This table covers 10 point defects in crystals that contain oxygen. For each crystal it gives the maximum atomic spin moment and gap between filled and empty levels. The values come from calculations with AM05, run in SIESTA 5.4.2. Before these calculations, the structures were relaxed with another method. That method was r2SCAN.

```json
[
  {"crystal": "NaLaZr2O6", "crystal structure": "Imm2", "defect": "N-doped, cell of 30 atoms", "max. spin moment of an atom (μB)": 0.79, "gap between filled and empty levels (eV)": 0.403},
  {"crystal": "Sr2NbAlO6", "crystal structure": "Fm-3m", "defect": "Zn-doped, cell of 40 atoms", "max. spin moment of an atom (μB)": 0.14, "gap between filled and empty levels (eV)": 0.000},
  {"crystal": "ZnCdO2", "crystal structure": "P3m1", "defect": "Cd vacancy, cell of 35 atoms", "max. spin moment of an atom (μB)": 0.34, "gap between filled and empty levels (eV)": 0.000},
  {"crystal": "Ba6Ni5O15", "crystal structure": "R32", "defect": "Pt-doped, cell of 26 atoms", "max. spin moment of an atom (μB)": 1.46, "gap between filled and empty levels (eV)": 0.030},
  {"crystal": "NbAlO4", "crystal structure": "I-4m2", "defect": "Al-on-Nb antisite, cell of 30 atoms", "max. spin moment of an atom (μB)": 0.61, "gap between filled and empty levels (eV)": 0.281},
  {"crystal": "MgMoO4", "crystal structure": "P2/c", "defect": "Ta-doped, cell of 24 atoms", "max. spin moment of an atom (μB)": 0.19, "gap between filled and empty levels (eV)": 0.000},
  {"crystal": "LiTaO3", "crystal structure": "R3c", "defect": "Al-doped, cell of 40 atoms", "max. spin moment of an atom (μB)": 0.53, "gap between filled and empty levels (eV)": 0.148},
  {"crystal": "YAlO3", "crystal structure": "Pnma", "defect": "Al vacancy, cell of 39 atoms", "max. spin moment of an atom (μB)": 0.43, "gap between filled and empty levels (eV)": 0.000},
  {"crystal": "SrSnO3", "crystal structure": "R-3", "defect": "V-doped, cell of 30 atoms", "max. spin moment of an atom (μB)": 0.91, "gap between filled and empty levels (eV)": 0.113},
  {"crystal": "Na2NiO2", "crystal structure": "Immm", "defect": "Na-on-Ni antisite, cell of 35 atoms", "max. spin moment of an atom (μB)": 0.17, "gap between filled and empty levels (eV)": 0.000}
]
```

Crystals with a larger gap between filled and empty levels mostly have a larger maximum atomic spin moment as well. Compare the Al-on-Nb antisite in NbAlO4 with Pt-doped Ba6Ni5O15. The gap between filled and empty levels is larger for the Al-on-Nb antisite in NbAlO4 (0.281 eV against 0.030 eV). The maximum atomic spin moment is smaller for the Al-on-Nb antisite in NbAlO4 (0.61 μB against 1.46 μB). This runs against the tendency.